This table covers 11 crystals of space group I4/mmm. It shows formation energy and mean nearest-neighbour distance. Each value is a PET-OMat-S result from UPET 0.3.1.

| crystal | formation energy (eV/atom) | mean nearest-neighbour distance (Å) |
|---|---|---|
| RhRu4 | 0.08 | 2.6582 |
| Fe2Co3 | -0.03 | 2.4296 |
| Al4Ni | -0.24 | 2.6265 |
| Ba2CaN2 | -0.29 | 2.4289 |
| InSe | -0.46 | 2.6986 |
| Pb4TeSe2S | -0.50 | 3.0525 |
| SmMn2Si2 | -0.62 | 2.5118 |
| BaNi2As2 | -0.64 | 2.5830 |
| BaZn2P2 | -0.67 | 2.6776 |
| NdNi2Si2 | -0.81 | 2.4893 |
| La3Ni2B2N3 | -1.07 | 2.0545 |

At the top of the range is RhRu4, with the highest formation energy: 0.08 eV/atom. At the bottom is La3Ni2B2N3, with -1.07 eV/atom. In this table, formation energy and mean nearest-neighbour distance show no clear relation. The 4 crystals that contain nickel have a mean formation energy of -0.69 eV/atom. The others average -0.36 eV/atom.